## Computed density, mean nearest-neighbour distance and band gap for a set of crystals that contain germanium

For each of 12 crystals that contain germanium, the workflow calculated the density, mean nearest-neighbour distance and band gap with PBEsol, using CP2K 2026.2. The results are collected in the following table.

| crystal | structure | density (g/cm³) | mean nearest-neighbour distance (Å) | band gap (eV) |
|---|---|---|---|---|
| PtGe | NiAs type | 12.837 | 2.60 | 0.00 |
| Si7Ge | P-4m2 | 2.706 | 2.37 | 0.44 |
| TaGe2B | P3m1 | 8.205 | 2.30 | 0.00 |
| SrGeO3 | cubic perovskite | 6.047 | 2.09 | 0.00 |
| HfGeO4 | Pmn2_1 | 7.952 | 1.95 | 1.85 |
| CaGeBH | P3m1 | 3.852 | 1.74 | 0.70 |
| Ti2Pt2SiGe | P-4m2 | 9.485 | 2.55 | 0.91 |
| SrCuGe3 | Fmm2 | 6.028 | 2.64 | 0.00 |
| Si2GeSnO8 | Pm | 5.476 | 1.84 | 1.82 |
| GeO2 | Fddd | 3.419 | 1.75 | 2.98 |
| TaGe | I-4m2 | 11.804 | 2.60 | 0.00 |
| SiGe2 | Imm2 | 4.257 | 2.43 | 0.42 |

As a broad tendency, the crystals with a larger mean nearest-neighbour distance are the ones with a smaller band gap, though not in every case. A counterexample appears with Ti2Pt2SiGe and SrGeO3: with 2.55 Å against 2.09 Å, Ti2Pt2SiGe has the larger mean nearest-neighbour distance, and still its band gap is larger, at 0.91 eV compared with 0.00 eV. For CaGeBH and GeO2, the mean nearest-neighbour distance is almost equal, at 1.74 Å and 1.75 Å, whereas the band gap is clearly different, at 0.70 eV and 2.98 eV. A mean band gap of 1.66 eV is found for the 4 crystals that contain oxygen, and one of 0.31 eV for the remaining crystals.